Computed band gaps of crystals of space group I-4m2

We calculated the band gaps of 10 crystals of space group I-4m2 with PBEsol0 in VASP. The table reports the results. The crystal structures had been relaxed beforehand with a different method, PBE. The mean atomic mass in the table comes from the chemical formula, not from the calculations.

| crystal | mean atomic mass (u) | band gap (eV) |
|---|---|---|
| AlB2N3 | 15 | 5.194 |
| AlGa2N3 | 35 | 4.211 |
| Sc2AlN3 | 26 | 3.970 |
| VGaSi2O8 | 25 | 3.292 |
| VInSi2O8 | 29 | 3.110 |
| ScVSi2O8 | 23 | 3.057 |
| YVSi2O8 | 27 | 2.776 |
| AlIn2N3 | 50 | 2.050 |
| Cd4HgS5 | 81 | 2.044 |
| In3SbP2 | 88 | 1.008 |

Of all crystals in the table, AlB2N3 has the largest band gap, at 5.194 eV. The smallest band gap belongs to In3SbP2, at 1.008 eV. Crystals with a higher mean atomic mass tend to have a smaller band gap. Compare AlGa2N3 with ScVSi2O8. The mean atomic mass is 35 u for AlGa2N3 and 23 u for ScVSi2O8. The band gap, however, is 4.211 eV for AlGa2N3 and 3.057 eV for ScVSi2O8, so it is larger for AlGa2N3. Averaged over the 3 crystals that contain indium, the band gap is 2.056 eV. For the remaining crystals the mean is 3.506 eV.